The table below lists 12 crystals of three elements with their shear modulus and volume per atom, all calculated with PET-OMat-S in UPET.

\begin{tabular}{lrrr}
\hline
crystal & structure & shear modulus (GPa) & volume per atom (Å³) \\
\hline
Eu3BiP & P-6m2 & 5.3 & 39.96 \\
InAgSe2 & Pmn2\_1 & 12.2 & 29.34 \\
Mn3CoTe4 & P-3m1 & 25.6 & 21.57 \\
Al6GaIn & Immm & 18.8 & 18.19 \\
Ni3RuSn4 & R3 & 32.2 & 16.69 \\
MnIn2Ni & P4/mmm & 34.3 & 16.59 \\
Cd3Cu7Ag2 & P-4m2 & 29.1 & 15.06 \\
TaAl2Co & Fmmm & 33.2 & 14.82 \\
NiRuGe2 & Pmn2\_1 & 68.8 & 14.46 \\
YScN2 & C2/m & 126.3 & 13.18 \\
LiRuP & P-62m & 70.0 & 12.75 \\
HfWN2 & P-3m1 & 181.3 & 11.00 \\
\hline
\end{tabular}

There is a general tendency for the shear modulus to be lower in crystals whose volume per atom is larger. An exception appears with Mn3CoTe4 and Al6GaIn. The shear modulus of Mn3CoTe4 is higher (25.6 GPa, against 18.8 GPa for Al6GaIn), even though Mn3CoTe4 has the larger volume per atom (21.57 Å³, against 18.19 Å³). For the volume per atom, the two extremes are Eu3BiP, at 39.96 Å³, and HfWN2, at 11.00 Å³.